For 13 crystals of three elements, the density, mean nearest-neighbour distance and band gap were determined by calculation. The method was PBE+D3(BJ) and the code was CP2K. Values of the mean atomic mass are derived from the formula rather than from the calculations.

```
crystal           density (g/cm³)  mean atomic mass (u)  mean nearest-neighbour distance (Å)  band gap (eV)
MgB2F8 (P-3m1)              2.438                 17.99                                 1.46            8.0
Al4AsP3 (Amm2)              2.739                 34.47                                 2.37            1.4
B2AsN (P-4m2)               4.855                 27.64                                 1.77            0.0
Sr3SnO (Pm-3m)              4.904                 79.51                                 2.77            0.0
In4AsP3 (Amm2)              4.909                 78.39                                 2.57            0.2
In2AsP (P3m1)               5.098                 83.88                                 2.59            0.0
LaAgO2 (R-3m)               5.910                 69.69                                 2.15            2.8
Sr2ZnBi2 (Ibam)             6.547                131.72                                 3.02            0.0
AuBiF4 (Cmmm)               6.853                 80.32                                 2.32            0.4
SrSnPb2 (P4/mmm)            8.444                155.18                                 3.50            0.0
In4Bi3Sb (P4mm)             8.538                151.00                                 3.11            0.0
Hg2PBr (R-3m)               8.893                128.01                                 2.80            0.0
Ag2HgBi (F-43m)            11.749                156.33                                 3.06            0.0
```

On the whole, the data show a positive tendency, with a higher density mostly found alongside a higher mean atomic mass. Comparing Sr3SnO with LaAgO2 illustrates a departure from the trend. With a mean atomic mass of 79.51 u against 69.69 u, Sr3SnO might be expected to follow the pattern, yet its density of 4.904 g/cm³ is lower than the 5.910 g/cm³ found for LaAgO2. Although its atoms are heavier, Sr3SnO is the less dense of the two because they occupy more space, with a volume per atom of 26.9 Å³ against 19.6 Å³ for LaAgO2. A mean density of 8.422 g/cm³ is obtained for the 4 crystals that contain bismuth, as opposed to 5.354 g/cm³ for the rest of the set.